Crystals with the antifluorite structure and their calculated density and lattice parameter a

We calculate the density and lattice parameter a of 6 crystals with the antifluorite structure with PET-OMat-S, using UPET, and collect the values in the table below.

```
crystal  density (g/cm³)   a (Å)
Al2Au              7.526  6.0501
Zn2Au              9.522  6.1145
Al2W               6.948  6.1031
In2Si              5.482  6.7843
Rb2S               2.802  7.8361
Mg2Pt              6.526  6.2831
```

Zn2Au has the highest density in the table, 9.522 g/cm³, and Rb2S has the lowest, 2.802 g/cm³. On the whole, the lattice parameter a falls as the density rises, with some exceptions. Compared with Al2Au, Zn2Au has a higher density, 9.522 g/cm³ against 7.526 g/cm³, but a lattice parameter a that is larger, 6.1145 Å against 6.0501 Å.